For 6 sheets that contain antimony, the layer spacing and band gap were calculated with PBE+D3(BJ) using VASP 6.6.1, and the table gives the results.

| crystal | form | layer spacing (Å) | band gap (eV) |
|---|---|---|---|
| Ga2SbAs | 3 layers | 4.86 | 0.00 |
| SbAsTe2S | 2 layers | 9.53 | 0.64 |
| ScBi2SbTe4Se2 | 2 layers | 9.92 | 0.74 |
| Bi4Sb2Te6Se3 | 2 layers | 9.94 | 0.44 |
| ScSbTe2Se | parallel, Se over Sc | 10.03 | 0.36 |
| SbAsTeSe2 | turned 180°, Se over Se | 10.46 | 0.46 |

At 0.74 eV, the band gap of ScBi2SbTe4Se2 is the largest in the set, and at 0.00 eV, that of Ga2SbAs is the smallest. No clear link between the layer spacing and the band gap appears in these data. For ScBi2SbTe4Se2, the layer spacing is 9.92 Å and the band gap 0.74 eV. For Bi4Sb2Te6Se3, these are 9.94 Å and 0.44 eV, close in the first but not in the second.